**Effective electron mass, formation energy and density for crystals that contain arsenic**

Below you will find 13 crystals that contain arsenic. Their effective electron mass, formation energy and density were computed with r2SCAN in VASP. We list the mean atomic mass for reference. It is obtained from the formula alone. Calculations of this kind do not tell us whether all of these crystals can actually be made. Some of them exist only on paper.

```
crystal	structure	electron mass (mₑ)	formation energy (eV/atom)	mean atomic mass (u)	density (g/cm³)
Cs3As	Fm-3m	0.298	-0.39	118	4.521
SiSnPb2As4	I-4	0.484	0.01	108	6.447
RuAs2	Pnnm	0.760	-0.46	84	8.229
MgCdGe2As4	I-4	0.061	-0.26	73	4.840
ZnSnAsP	I2_12_12_1	0.058	-0.26	72	5.040
TaBi2AsO8	P2/c	0.759	-1.86	67	7.387
Zn2Ge2As3P	C2	0.062	-0.24	66	5.053
NaAsSe2	R3m	0.165	-0.56	64	4.563
Lu2VAsS8	I-4m2	0.814	-1.14	61	4.292
Sc4ZnAs4S	R3m	3.913	-1.05	58	3.583
Cs3Bi2AsF18	P-3	1.754	-2.49	51	4.748
NaAsNF	R3m	0.585	-1.02	33	4.216
Ga2B3AsN4	Imm2	0.371	-0.35	30	5.312
```

The largest effective electron mass in the table belongs to Sc4ZnAs4S (3.913 mₑ). The smallest effective electron mass belongs to ZnSnAsP (0.058 mₑ). Crystals with a larger effective electron mass tend to have a lower formation energy, though not in every case. Not every pair follows this. For SiSnPb2As4 the effective electron mass is 0.484 mₑ and the formation energy is 0.01 eV/atom. For NaAsSe2 they are 0.165 mₑ and -0.56 eV/atom. So the larger effective electron mass here comes with the higher formation energy. Another exception is RuAs2: it has a larger effective electron mass than NaAsNF (0.760 mₑ versus 0.585 mₑ), but its formation energy is higher (-0.46 eV/atom versus -1.02 eV/atom). The effective electron mass of RuAs2 (0.760 mₑ) is very close to that of TaBi2AsO8 (0.759 mₑ). Their formation energy, -0.46 eV/atom and -1.86 eV/atom, is clearly different.